### Crystals of space group P-6m2 that contain carbon: Fermi velocity, density of states near the Fermi level and lattice parameter a

The values of Fermi velocity, density of states near the Fermi level and lattice parameter a shown here for 9 crystals of space group P-6m2 that contain carbon were obtained from calculations with PBE, run in Quantum ESPRESSO 7.5.

| crystal | mean Fermi velocity (×10⁵ m/s) | DOS within 0.2 eV of the Fermi level (states/eV per atom) | a (Å) |
|---|---|---|---|
| SiBC | 12.632 | 0.2 | 2.71 |
| GaBC | 7.451 | 0.3 | 2.75 |
| Ti2CN | 4.388 | 0.4 | 3.56 |
| TiVC2 | 4.165 | 0.4 | 3.54 |
| Mo2SiC | 4.115 | 0.4 | 2.98 |
| Ta2CN | 3.888 | 0.5 | 3.00 |
| NbCrC2 | 2.975 | 0.6 | 2.90 |
| TaCrC2 | 3.519 | 0.7 | 3.58 |
| CoBC | 1.845 | 1.0 | 2.73 |

On the whole, density of states near the Fermi level and Fermi velocity move in opposite directions here: where the density of states near the Fermi level is higher, the Fermi velocity is mostly lower. A departure from this pattern is seen for TaCrC2 and NbCrC2. Their densities of states near the Fermi level are 0.7 states/eV per atom and 0.6 states/eV per atom, so TaCrC2 has the higher density of states near the Fermi level, but the Fermi velocities are 3.519 ×10⁵ m/s and 2.975 ×10⁵ m/s, so the Fermi velocity of TaCrC2 is higher. Of all the entries, CoBC reaches the highest density of states near the Fermi level and SiBC the lowest, with 1.0 states/eV per atom and 0.2 states/eV per atom respectively.